**Calculated minimum optical phonon frequency, elastic constant C44 and elastic constant C12 of crystals of space group P4/mmm**

We begin with a table of 7 crystals of space group P4/mmm and their minimum optical phonon frequency, elastic constant C44 and elastic constant C12. The values come from calculations with SevenNet-0, carried out in SevenNet.

| crystal | min. optical phonon at Γ (cm⁻¹) | C44 (GPa) | C12 (GPa) |
|---|---|---|---|
| NaAuCl2 | 35.77 | 6 | 30 |
| CrMoO6 | −477.06 | 46 | 34 |
| Fe3Co2Pt | 69.14 | 86 | 94 |
| Mn2ZnNi | 121.59 | 52 | 137 |
| ZrHfCN | 130.80 | 107 | 207 |
| TaNb2Ru3 | −39.93 | 31 | 212 |
| TaCo2Cu | 125.71 | 54 | 235 |

There is a tendency in the table for the elastic constant C44 to be higher where the minimum optical phonon frequency is higher. We should not read too much into this tendency. For NaAuCl2 the minimum optical phonon frequency is 35.77 cm⁻¹ and for CrMoO6 it is −477.06 cm⁻¹, so NaAuCl2 has the higher minimum optical phonon frequency. Its elastic constant C44, however, is lower, at 6 GPa against 46 GPa. In the table of phonon frequencies, a negative value stands for an imaginary frequency. An imaginary frequency means that the structure is not stable in this form.